Calculations with AM05 in SIESTA 5.4.2 provided the band gap and mean nearest-neighbour distance of 15 crystals that contain cadmium, which are presented in the following table. The mean atomic mass is determined by the formula of each crystal and is therefore independent of the calculations. It is known that AM05 usually gives band gaps smaller than those measured.

| crystal | structure | mean atomic mass (u) | band gap (eV) | mean nearest-neighbour distance (Å) |
|---|---|---|---|---|
| TlCd | P4/mmm | 158 | 0.0 | 3.2822 |
| CdAu | Pmma | 155 | 0.0 | 2.8820 |
| LiCdAg6 | P4/mmm | 96 | 0.0 | 2.8408 |
| LiCdAu6 | P4/mmm | 163 | 0.0 | 2.8391 |
| Cd4Te3Se | R3m | 114 | 0.4 | 2.7437 |
| CdHgTeSe | R3m | 130 | 0.0 | 2.7026 |
| Mg2Cd2TeS3 | Pmmm | 62 | 0.0 | 2.6955 |
| MgCdAsI | R3m | 85 | 0.2 | 2.6572 |
| LiLaCdP2 | Pmmm | 64 | 0.0 | 2.6248 |
| Cd2PbS3 | Cmmm | 88 | 0.0 | 2.6230 |
| CdHgTeS | P3m1 | 118 | 0.0 | 2.6072 |
| Cd4SeS3 | Amm2 | 78 | 1.0 | 2.5340 |
| ZnCdSe2 | R3m | 84 | 0.8 | 2.5160 |
| ZnCd3S4 | P-43m | 66 | 1.5 | 2.4271 |
| ZnCd3O4 | Cmmm | 58 | 0.0 | 2.2288 |

- The mean nearest-neighbour distance ranges from 2.2288 Å for ZnCd3O4 to 3.2822 Å for TlCd.
- Crystals with a higher mean atomic mass tend to have a larger mean nearest-neighbour distance as well, although the trend is not without exceptions.
- An exception is CdHgTeS. Its mean atomic mass (118 u) is higher than that of Mg2Cd2TeS3 (62 u), yet its mean nearest-neighbour distance, 2.6072 Å, is smaller than the 2.6955 Å of Mg2Cd2TeS3.